Calculations with PBE in GPAW give the work function and density of states near the Fermi level for each of the 12 films with (100) faces in the table. The structures used here come from an earlier relaxation with LDA.

| crystal | crystal structure | film | work function (eV) | DOS within 0.2 eV of the Fermi level (states/eV per atom) |
|---|---|---|---|---|
| YAg2(100) | I4/mmm | 9.1 Å | 3.50 | 0.600 |
| WMo(100) | Cmmm | 9.4 Å | 4.03 | 0.990 |
| VO2(100) | – | 11 Å, O at the surface | 5.69 | 0.649 |
| Bi2TeO2(100) | I4/mmm | 5.9 Å | 3.72 | 0.178 |
| ZrTiN(100) | Pmn2_1 | 7.8 Å | 3.03 | 0.809 |
| Ti3MoN2(100) | Imm2 | 6.2 Å | 3.62 | 0.746 |
| TiTaAl4(100) | P2/m | 12.1 Å | 4.11 | 0.457 |
| Al6CuIrMo(100) | I4mm | 4.0 Å | 4.14 | 0.593 |
| TiAl3(100) | I4/mmm | 7.6 Å | 4.35 | 0.719 |
| V5Se2O8(100) | – | 11 Å, Se at the surface | 4.86 | 0.438 |
| Ag2PdSn(100) | Pmmn | 9.2 Å | 4.60 | 0.367 |
| Al2CoRu(100) | P2_1 | 9.3 Å | 4.44 | 1.230 |

The highest density of states near the Fermi level belongs to Al2CoRu(100), at 1.230 states/eV per atom. The lowest density of states near the Fermi level belongs to Bi2TeO2(100), at 0.178 states/eV per atom. Sorting the crystals by work function leaves the density of states near the Fermi level without any clear order, so the two appear unrelated in this set. A mean density of states near the Fermi level of 0.422 states/eV per atom is found for the 3 crystals that contain oxygen, against 0.723 states/eV per atom for the remaining ones. WMo(100) and TiTaAl4(100) almost share a work function (4.03 eV, 4.11 eV), while their density of states near the Fermi level values, 0.990 states/eV per atom and 0.457 states/eV per atom, lie clearly apart.